### A look at Fermi velocities in crystals of three elements

Calculations with vdW-DF-cx, run in VASP, supplied the Fermi velocities of the 8 crystals of three elements collected in the table below. The structures themselves were not optimized in this step but had already been relaxed with PBE. Unlike the other columns, the mean atomic mass needs no calculation of this kind, since it comes straight from the formula.

\begin{tabular}{lrr}
\hline
crystal & mean atomic mass (u) & mean Fermi velocity (×10⁵ m/s) \\
\hline
VMnP2 (P-3m1) & 41.96 & 2.469 \\
NbMnP2 (P-3m1) & 52.45 & 2.996 \\
Fe2CoPd (P4/mmm) & 69.26 & 3.242 \\
Nb2CN (Imm2) & 52.96 & 3.353 \\
Ta2CN (Imm2) & 96.98 & 3.436 \\
Fe2NiCu (P4/mmm) & 58.48 & 3.540 \\
Ni2SeS (P-6m2) & 57.10 & 3.636 \\
Al2CoCu (P4/mmm) & 44.11 & 5.020 \\
\hline
\end{tabular}

The Fermi velocity and the mean atomic mass show no clear connection in this table. VMnP2 has the lowest Fermi velocity in the table (2.469 ×10⁵ m/s), and Al2CoCu the highest (5.020 ×10⁵ m/s).